Listed here are 10 crystals of space group Amm2 that contain oxygen together with their minimum direct gaps, which were obtained from HSEsol calculations in VASP 6.6.1. The geometries used here come from an earlier relaxation with PBEsol. The column of mean atomic masses is derived from the formulas rather than computed.

| crystal | minimum direct gap (eV) | mean atomic mass (u) |
|---|---|---|
| Sr2ZrHfO6 | 5.4 | 54.1 |
| KLaHf2O6 | 5.3 | 63.1 |
| KLaZr2O6 | 5.1 | 45.6 |
| Sr2TiSnO6 | 4.5 | 43.8 |
| Mg2CrWO8 | 3.9 | 34.4 |
| HfTiPb2O6 | 3.8 | 73.7 |
| KLaTi2O6 | 3.5 | 37.0 |
| TiSnPb2O6 | 3.4 | 67.7 |
| Sr2ScNbO6 | 2.9 | 40.9 |
| VPb2AsO6 | 2.3 | 63.6 |

At the upper end of the range of minimum direct gap lies Sr2ZrHfO6 with 5.4 eV, and at the lower end VPb2AsO6 with 2.3 eV. Here the mean atomic mass and the minimum direct gap appear to be largely unrelated.